The lattice parameter c and density of states near the Fermi level of crystals of space group Cmmm that contain carbon

Here we turn to 7 crystals of space group Cmmm that contain carbon, whose lattice parameter c and density of states near the Fermi level were calculated with PBEsol. All calculations were made in ABINIT, and the table below sets out the results.

```
crystal  c (Å)  DOS within 0.2 eV of the Fermi level (states/eV per atom)
V4C3O    2.924                                                       0.49
Ta3NbC4  3.146                                                       0.32
Ti4C3O   3.018                                                       0.31
TiTa3C4  3.120                                                       0.31
Ta3AlC4  3.109                                                       0.28
Zr4C3O   3.279                                                       0.25
Hf4C3O   3.240                                                       0.22
```

Of all the crystals in the table, Zr4C3O has the largest lattice parameter c, 3.279 Å, and V4C3O the smallest, 2.924 Å. On the whole, the density of states near the Fermi level is lower where the lattice parameter c is larger. This is a tendency, not a strict law. Compare Ta3NbC4 with Ta3AlC4. The lattice parameter c is 3.146 Å for Ta3NbC4 and 3.109 Å for Ta3AlC4, so that of Ta3NbC4 is larger. Even so, the density of states near the Fermi level of Ta3NbC4, 0.32 states/eV per atom, is higher than that of Ta3AlC4, 0.28 states/eV per atom. The series Ti4C3O 3.018 Å, Zr4C3O 3.279 Å, Hf4C3O 3.240 Å differs in one element only, which descends through one group of the periodic table. Along it the lattice parameter c does not move steadily up or down.